Calculated values of density of states near the Fermi level and Fermi velocity for crystals with the rock-salt structure

We calculated the density of states near the Fermi level and Fermi velocity of 11 crystals with the rock-salt structure with r2SCAN+rVV10, using VASP 6.6.1, and collect the results in the table below. The structures entering the calculations were taken from an earlier relaxation with PBEsol. The mean atomic mass is determined by the composition and is therefore not an outcome of the calculations.

```json
[
  {"crystal": "TaC", "DOS within 0.2 eV of the Fermi level (states/eV per atom)": 0.3, "mean atomic mass (u)": 96.48, "mean Fermi velocity (×10⁵ m/s)": 10.13},
  {"crystal": "CdTe", "DOS within 0.2 eV of the Fermi level (states/eV per atom)": 0.3, "mean atomic mass (u)": 120.00, "mean Fermi velocity (×10⁵ m/s)": 5.50},
  {"crystal": "TiN", "DOS within 0.2 eV of the Fermi level (states/eV per atom)": 0.4, "mean atomic mass (u)": 30.94, "mean Fermi velocity (×10⁵ m/s)": 7.54},
  {"crystal": "TaN", "DOS within 0.2 eV of the Fermi level (states/eV per atom)": 0.4, "mean atomic mass (u)": 97.48, "mean Fermi velocity (×10⁵ m/s)": 10.03},
  {"crystal": "ZnTe", "DOS within 0.2 eV of the Fermi level (states/eV per atom)": 0.4, "mean atomic mass (u)": 96.49, "mean Fermi velocity (×10⁵ m/s)": 6.46},
  {"crystal": "NbN", "DOS within 0.2 eV of the Fermi level (states/eV per atom)": 0.5, "mean atomic mass (u)": 53.46, "mean Fermi velocity (×10⁵ m/s)": 8.73},
  {"crystal": "ScS", "DOS within 0.2 eV of the Fermi level (states/eV per atom)": 0.5, "mean atomic mass (u)": 38.51, "mean Fermi velocity (×10⁵ m/s)": 7.84},
  {"crystal": "FeO", "DOS within 0.2 eV of the Fermi level (states/eV per atom)": 0.6, "mean atomic mass (u)": 35.92, "mean Fermi velocity (×10⁵ m/s)": 3.35},
  {"crystal": "MoN", "DOS within 0.2 eV of the Fermi level (states/eV per atom)": 0.8, "mean atomic mass (u)": 54.98, "mean Fermi velocity (×10⁵ m/s)": 6.25},
  {"crystal": "CoO", "DOS within 0.2 eV of the Fermi level (states/eV per atom)": 1.8, "mean atomic mass (u)": 37.47, "mean Fermi velocity (×10⁵ m/s)": 0.92},
  {"crystal": "PrAs", "DOS within 0.2 eV of the Fermi level (states/eV per atom)": 4.5, "mean atomic mass (u)": 107.92, "mean Fermi velocity (×10⁵ m/s)": 0.31}
]
```

In general, the Fermi velocity decreases as the density of states near the Fermi level increases, so that a higher density of states near the Fermi level mostly goes with a lower Fermi velocity. Comparing NbN and CdTe shows a deviation from this behaviour, since NbN combines a higher density of states near the Fermi level (0.5 states/eV per atom against 0.3 states/eV per atom) with a Fermi velocity that is higher (8.73 ×10⁵ m/s against 5.50 ×10⁵ m/s).